For 7 germanium-doped crystals, I calculated the change in volume per atom, distance to the site's neighbours and substitution energy with r2SCAN in the unnamed plane-wave code. The results are in the table below.

| crystal | crystal structure | defect | change in volume (%) | mean distance to neighbours (Å) | substitution energy (eV) |
|---|---|---|---|---|---|
| KNbO3 | Amm2 | Ge-doped, cell of 40 atoms | -2.75 | 1.9569 | 7.1 |
| GaAlN2 | P3m1 | Ge-doped, cell of 48 atoms | 3.53 | 2.2226 | 6.9 |
| YSc2N3 | Cmcm | Ge-doped, cell of 24 atoms | 5.72 | 2.5366 | 6.1 |
| GaInN2 | Cm | Ge-doped, cell of 36 atoms | 0.56 | 1.9179 | 1.5 |
| Bi3SbSe3 | P2_1/m | Ge-doped, cell of 28 atoms | 1.71 | 2.7973 | 0.9 |
| CoNi3Si4 | Pm | Ge-doped, cell of 32 atoms | 0.72 | 2.4432 | 0.6 |
| RuO2 | P4_2/mnm | Ge-doped, cell of 24 atoms | -1.05 | 1.9137 | -1.3 |

At 2.7973 Å, the distance to the site's neighbours of Ge-doped Bi3SbSe3 is the largest in the table. That of Ge-doped RuO2, at 1.9137 Å, is the smallest. Crystals with a larger distance to the site's neighbours tend, on the whole, to have a larger change in volume per atom as well. This does not hold for Ge-doped KNbO3 and Ge-doped GaInN2. The distance to the site's neighbours of Ge-doped KNbO3 is larger, at 1.9569 Å against 1.9179 Å, but its change in volume per atom is smaller, at -2.75 % against 0.56 %.